We computed net spin moment per atom and band gap with MGGAC in VASP for 7 crystals that contain oxygen, and the table gives the results. The crystal structures had been relaxed beforehand, using PBEsol.

| crystal | structure | net moment per atom (μB) | band gap (eV) |
|---|---|---|---|
| Ba2ScRuO6 | Fm-3m | 0.300 | 0.85 |
| Pr2SO2 | P-3m1 | 0.800 | 0.51 |
| Ba2LaRuO6 | R-3 | 0.300 | 1.24 |
| GdGa3O6 | R3 | 0.700 | 3.77 |
| Ba2CeRuO6 | Fm-3m | 0.200 | 0.00 |
| Ti3NbO8 | Cmmm | 0.083 | 0.00 |
| CeCu2BiSe2O2 | P4mm | 0.122 | 0.00 |

Of all entries, Pr2SO2 has the largest net spin moment per atom, at 0.800 μB, and Ti3NbO8 the smallest, at 0.083 μB. On the whole, the net spin moment per atom follows the band gap: a crystal with a larger band gap usually has a larger net spin moment per atom. The tendency does not hold for Ba2LaRuO6 and Pr2SO2. The band gap is 1.24 eV for Ba2LaRuO6 and 0.51 eV for Pr2SO2, while the net spin moment per atom is 0.300 μB and 0.800 μB respectively, so the net spin moment per atom of Ba2LaRuO6 is smaller.